Survey of band gap, density and lattice parameter c across crystals of space group I-4 that contain tellurium

Listed below are the band gap, density and lattice parameter c of 9 crystals of space group I-4 that contain tellurium, as obtained from calculations at the HSE06 level with VASP. Unlike the other columns, the mean atomic mass is not a result of the calculations but is obtained from the formula of each crystal.

| crystal | mean atomic mass (u) | band gap (eV) | density (g/cm³) | c (Å) |
|---|---|---|---|---|
| MgGaInTe4 | 102.7 | 2.115 | 5.0 | 12.325 |
| MgAg2SiTe4 | 97.3 | 1.803 | 5.2 | 12.300 |
| Cd4TeSeS2 | 90.0 | 1.674 | 5.2 | 12.210 |
| Al2CuAgTe4 | 92.0 | 2.116 | 5.2 | 12.095 |
| AlGaCu2Te4 | 91.8 | 1.634 | 5.5 | 12.011 |
| CoAg2SiTe4 | 101.6 | 1.403 | 5.7 | 11.943 |
| CdCuAgSiTe4 | 102.8 | 1.156 | 5.7 | 12.217 |
| LiGaHg2Te4 | 123.5 | 1.212 | 6.3 | 12.826 |
| GaAgHg2Te4 | 136.1 | 0.459 | 6.9 | 12.850 |

In the majority of cases, the crystals of larger lattice parameter c are also those of higher mean atomic mass. Cd4TeSeS2 and CoAg2SiTe4 go against this tendency. Cd4TeSeS2 has the larger lattice parameter c of the two (12.210 Å against 11.943 Å). Yet its mean atomic mass is lower: 90.0 u against 101.6 u. Crystals that contain gallium, 4 in number, show a mean lattice parameter c of 12.503 Å, while the others show 12.153 Å. Of all entries, GaAgHg2Te4 has the largest lattice parameter c and CoAg2SiTe4 the smallest lattice parameter c, at 12.850 Å and 11.943 Å respectively.